This table holds calculated values for 6 crystals of space group P2/m that contain oxygen. It gives their lattice parameter b and lattice parameter c. LDA in CP2K 2026.2 was used.

| crystal | b (Å) | c (Å) |
|---|---|---|
| AlInCu2O4 | 3.03 | 5.94 |
| AlGaCu2O4 | 2.88 | 5.89 |
| Y4AsClO4 | 3.77 | 6.64 |
| ScAlCu2O4 | 2.99 | 5.87 |
| Mg4ZnCdO6 | 3.03 | 7.47 |
| Sc4CCl4O | 3.31 | 8.59 |

The lattice parameter c and the lattice parameter b tend to rise together. A larger lattice parameter c mostly goes with a larger lattice parameter b. The tendency does not hold for AlGaCu2O4 and ScAlCu2O4. The lattice parameter c of AlGaCu2O4 is larger (5.89 Å, against 5.87 Å for ScAlCu2O4). Its lattice parameter b is smaller (2.88 Å, against 2.99 Å).

The lattice parameter c ranges from 5.87 Å for ScAlCu2O4 to 8.59 Å for Sc4CCl4O. Among the crystals, 3 contain copper. On average, their lattice parameter c is 5.90 Å. The remaining crystals average 7.57 Å.